Calculated formation energy and density of crystals that contain germanium

We calculated the formation energy and density of 10 crystals that contain germanium with PBEsol in the unnamed code, and the table summarizes the results. Unlike the other columns, the mean atomic mass follows from the chemical formula and needs no calculation. Keep in mind that these calculations say nothing about whether each crystal can be made. Some of them are known only from calculations.

| crystal | mean atomic mass (u) | formation energy (eV/atom) | density (g/cm³) |
|---|---|---|---|
| ZrTiGe2O6 (I4mm) | 38.0 | -2.2638 | 4.8 |
| Zn2GePbP4 (I-4) | 66.8 | -0.0856 | 5.2 |
| SrGeSb (R3) | 94.0 | -0.4467 | 5.2 |
| SiGe2SnN4 (I-4) | 43.5 | 0.1501 | 5.3 |
| GeC (I-4m2) | 42.3 | 0.8704 | 5.7 |
| SiGe4SnPb2 (I-4) | 106.5 | 0.1740 | 6.4 |
| Ge2BiSb3Te8 (Cm) | 124.3 | -0.0328 | 6.5 |
| GeSn2Pb5 (P3m1) | 168.3 | 0.2860 | 7.5 |
| HfPd6Si3Ge3 (P-6m2) | 86.1 | -0.4131 | 9.3 |
| TaWGe (P4/nmm) | 145.8 | -0.0743 | 15.0 |

The density and the mean atomic mass tend to go together in this table: a higher density usually comes with a higher mean atomic mass. GeC and SrGeSb go against this trend. GeC has the higher density of the two (5.7 g/cm³ against 5.2 g/cm³), yet its mean atomic mass (42.3 u) is lower than that of SrGeSb (94.0 u). Even though its atoms are heavier, SrGeSb ends up less dense than GeC. The reason is that each atom in SrGeSb takes up more room, 30.119 Å³ compared with 12.223 Å³. The same kind of deviation appears when HfPd6Si3Ge3 is compared with SiGe4SnPb2. The density is higher for HfPd6Si3Ge3 than for SiGe4SnPb2, at 9.3 g/cm³ and 6.4 g/cm³ respectively, whereas the mean atomic mass is lower for HfPd6Si3Ge3 than for SiGe4SnPb2, at 86.1 u against 106.5 u. It may seem surprising that SiGe4SnPb2 is less dense than HfPd6Si3Ge3 although its atoms are heavier. The explanation is that they take up more room, 27.826 Å³ per atom against 15.431 Å³, and density is the mean atomic mass divided by the volume per atom. TaWGe has the highest density in the table (15.0 g/cm³), and ZrTiGe2O6 the lowest (4.8 g/cm³).